Below are 9 point defects in crystals that contain phosphorus. For each one the table gives the distance to the site's neighbours and change in volume per atom, as calculated with GFN1-xTB in tblite 0.8.0.

| crystal | crystal structure | defect | mean distance to neighbours (Å) | change in volume (%) |
|---|---|---|---|---|
| AlIn4P5 | R3m | 25% Zn | 2.5417 | −1.0 |
| GaP | R3m | Zn-doped, +1.6% biaxial strain in the (111) plane, cell of 32 atoms | 2.5052 | 0.3 |
| In4AsP3 | Amm2 | Sb-doped, cell of 32 atoms | 2.7772 | 1.1 |
| AlGa3As3P | Cm | Si-doped, cell of 32 atoms | 2.3529 | 1.2 |
| Al2AsP | P-4m2 | 10% S | 2.4032 | 1.5 |
| Al5GaP6 | C222 | 20% Si | 2.2964 | 1.5 |
| GaInP2 | P3m1 | 16.7% Cd | 2.6829 | 2.3 |
| BP | wurtzite | 4.17% Sn | 2.4486 | 3.9 |
| Al2Ga2AsP3 | Amm2 | 25% Cd | 2.6030 | 4.1 |

- For distance to the site's neighbours, the extremes are Sb-doped In4AsP3 (2.7772 Å), with the largest value, and Al5GaP6 with 20% Si (2.2964 Å), with the smallest value.
- No clear pattern connects distance to the site's neighbours with change in volume per atom across the table.
- Of the crystals listed, 3 contain indium. Their mean distance to the site's neighbours is 2.6673 Å, while the others have a mean of 2.4349 Å.